# Table of net spin moment per atom and formation energy for crystals that contain iron

We computed the net spin moment per atom and formation energy of 7 crystals that contain iron at the PBEsol level in VASP, and the table gathers the values. The mean atomic mass listed alongside is simply derived from each formula.

```
crystal    structure  net moment per atom (μB)  formation energy (eV/atom)  mean atomic mass (u)
FeSbTeC       Pmn2_1                     0.000                      0.7090                    79
MnFe3Ni12     P4/mmm                     1.197                     -0.0853                    58
MnFe5           C2/m                     1.902                      0.0409                    56
MnFeSeS          R3m                     1.245                     -0.2561                    55
Sr2FeTeO6       I4/m                     0.411                     -2.0311                    45
Rb2FeO4         Cmcm                     0.286                     -1.4507                    42
Sr2FeNiO6      Fm-3m                     0.428                     -1.8837                    39
```

The formation energy ranges from -2.0311 eV/atom for Sr2FeTeO6 to 0.7090 eV/atom for FeSbTeC. On the whole, the mean atomic mass rises with the formation energy.

One departure concerns MnFe5 and MnFe3Ni12. With 0.0409 eV/atom, MnFe5 has a higher formation energy than MnFe3Ni12 with -0.0853 eV/atom, but its mean atomic mass is lower: 56 u compared with 58 u. Splitting the table, we find a mean formation energy of -1.7885 eV/atom for the 3 crystals that contain oxygen and of 0.1021 eV/atom for all others.